We consider 10 sheets that contain zirconium. Their electron affinity, ionisation energy and band gap were calculated with GPAW 26.7.0 at the r2SCAN level and are listed below. All structures were first relaxed with PBEsol, and the calculations were then performed on them.

| crystal | electron affinity (eV) | ionisation energy (eV) | band gap (eV) |
|---|---|---|---|
| ZrHfP2I2 | 4.33 | 5.754 | 1.420 |
| ZrHfP2ICl | 4.44 | 5.804 | 1.361 |
| ZrHfSe4 | 5.10 | 5.807 | 0.711 |
| ZrSe2 | 5.15 | 5.854 | 0.704 |
| Zr2Hf2Se5S3 | 5.15 | 6.021 | 0.870 |
| ZrHf2S6 | 5.19 | 6.653 | 1.467 |
| ZrHf4TiS12 | 5.46 | 6.537 | 1.077 |
| ZrTiSe2S2 | 5.52 | 5.717 | 0.199 |
| ZrSn2Se6 | 5.55 | 6.179 | 0.631 |
| Zr2TiSnSe3S5 | 5.96 | 6.157 | 0.201 |

The electron affinity is largest for Zr2TiSnSe3S5, at 5.96 eV, and smallest for ZrHfP2I2, at 4.33 eV. The band gap and the electron affinity tend to move in opposite directions: where the band gap is larger, the electron affinity is usually smaller. ZrHf2S6 and ZrHfSe4 form an exception: with band gap values of 1.467 eV and 0.711 eV, the electron affinity of ZrHf2S6 (5.19 eV) is larger than that of ZrHfSe4 (5.10 eV). A further exception is found when ZrHf4TiS12 is compared with ZrSe2: ZrHf4TiS12 has the larger band gap (1.077 eV against 0.704 eV), yet its electron affinity is larger than that of ZrSe2 (5.46 eV against 5.15 eV).